### Computed density of states near the Fermi level and minimum optical phonon frequency of crystals that contain oxygen

Using SIESTA and PBE, we determined the density of states near the Fermi level and minimum optical phonon frequency of 13 crystals that contain oxygen. The table summarizes these results.

```
crystal,structure,DOS within 0.2 eV of the Fermi level (states/eV per atom),min. optical phonon at Γ (cm⁻¹)
MgCuO2,R-3m,0.778,184.84
LiNbSO,Pmm2,0.314,149.44
RhO2,rutile,0.654,131.99
WMoCO,P3m1,0.397,87.95
HfWO4,P4/mmm,0.775,81.78
ZnCuO2,P3m1,0.704,81.31
LiAgO,P4/mmm,0.145,72.29
Au2PdPbO4,I-4m2,0.466,32.89
LiWO3,R-3c,0.273,-63.82
CuPbO2,P4/mmm,0.395,-78.58
In2O,Pn-3m,0.601,-87.06
NaRhO2,R-3m,0.160,-101.50
TlO4F,F-43m,2.329,-603.35
```

The minimum optical phonon frequency ranged from -603.35 cm⁻¹ for TlO4F to 184.84 cm⁻¹ for MgCuO2. Within this set of crystals, the minimum optical phonon frequency showed no clear dependence on the density of states near the Fermi level. Where a negative frequency appeared in the table, it represented an imaginary mode, and the corresponding structure was therefore taken as not stable in this form.